## Results for point defects in crystals that contain copper: calculated density of states near the Fermi level and distance to the site's neighbours

The table below lists the density of states near the Fermi level and distance to the site's neighbours of 17 point defects in crystals that contain copper, calculated with PBEsol in VASP.

| crystal | crystal structure | defect | DOS within 0.4 eV of the Fermi level (states/eV per atom) | mean distance to neighbours (Å) |
|---|---|---|---|---|
| AlCoCu | half-Heusler | Zn-doped, cell of 24 atoms | 0.988 | 2.39 |
| CoCu2 | I4/mmm | 10% Fe | 0.857 | 2.50 |
| Ni3Cu3Sn2 | P-6m2 | 11.1% Ag | 0.525 | 2.70 |
| SrCu5 | P6/mmm | 25% Zr | 0.492 | 3.06 |
| CuPt | R-3m | 25% Ag | 0.481 | 2.70 |
| AlNiCu2 | P2/m | 25% Au, +3.6% biaxial strain in the (010) plane | 0.464 | 2.62 |
| CuSe2 | Pnnm | In-doped, cell of 24 atoms | 0.415 | 2.75 |
| Cu3AsS4 | P-43m | P-doped, cell of 32 atoms | 0.405 | 2.24 |
| CuRh2Se4 | spinel | Ti-doped, cell of 28 atoms | 0.382 | 2.54 |
| CuO | – | 25% Bi, sheet | 0.368 | 2.20 |
| SrCuSb | P6_3/mmc | 12.5% Lu | 0.359 | 3.26 |
| ZrCuSiAs | P4/nmm | 25% Ni | 0.345 | 2.68 |
| Cu2NF | P-4m2 | 25% C | 0.312 | 1.87 |
| Cu4Ag3Pt | Pmm2 | 6.25% Pd | 0.305 | 2.69 |
| Cu3SbS4 | I-42m | Si-doped, cell of 32 atoms | 0.298 | 2.18 |
| Cu3Sn | Pmmn | 8.33% Ag | 0.255 | 2.77 |
| AlCu | C2/m | 20% Zn | 0.236 | 2.63 |

No consistent tendency in the density of states near the Fermi level can be read from the distance to the site's neighbours for this set of crystals. The density of states near the Fermi level ranges from 0.236 states/eV per atom for AlCu with 20% Zn to 0.988 states/eV per atom for Zn-doped AlCoCu. For CoCu2 with 10% Fe the distance to the site's neighbours is 2.50 Å, for Ti-doped CuRh2Se4 it is 2.54 Å, practically the same. Their density of states near the Fermi level, however, is 0.857 states/eV per atom and 0.382 states/eV per atom respectively.